This table covers 11 crystals of space group P4/mmm. The volume per atom, effective electron mass and density shown for each were calculated with r2SCAN+rVV10, with VASP as the code.

| crystal | volume per atom (Å³) | electron mass (mₑ) | density (g/cm³) |
|---|---|---|---|
| Na2CaH2Cl2 | 23.175 | 0.627 | 1.63 |
| SrMgS2 | 23.052 | 0.225 | 3.17 |
| Ag2ClF | 17.656 | 0.342 | 6.35 |
| MgO | 15.293 | 0.404 | 2.19 |
| BaSrZr2O6 | 14.480 | 0.509 | 5.77 |
| BaSrHf2O6 | 14.037 | 0.478 | 8.02 |
| Ba2ZrTiO6 | 13.847 | 0.655 | 6.11 |
| Ba2TiSnO6 | 13.343 | 0.395 | 6.69 |
| NaYSn2O6 | 12.729 | 0.264 | 5.81 |
| BaSrTi2O6 | 12.293 | 0.612 | 5.63 |
| LaLuAl2O6 | 10.240 | 0.507 | 7.52 |

For the effective electron mass, the range runs from 0.225 mₑ for SrMgS2 up to 0.655 mₑ for Ba2ZrTiO6. Comparing the volume per atom with the effective electron mass across the table shows no clear pattern.

The mean effective electron mass is 0.530 mₑ for the group of 5 crystals that contain barium, against 0.395 mₑ outside that group. For the series BaSrTi2O6 0.612 mₑ, BaSrZr2O6 0.509 mₑ, BaSrHf2O6 0.478 mₑ, replacing the element with the next one down the group lowers the effective electron mass every time. The volume per atom barely differs between BaSrHf2O6 (14.037 Å³) and Ba2ZrTiO6 (13.847 Å³), yet the effective electron mass is 0.478 mₑ for the first and 0.655 mₑ for the second.

One limit to keep in mind: calculations of this kind do not show whether a crystal can be made, and some of these exist only on paper.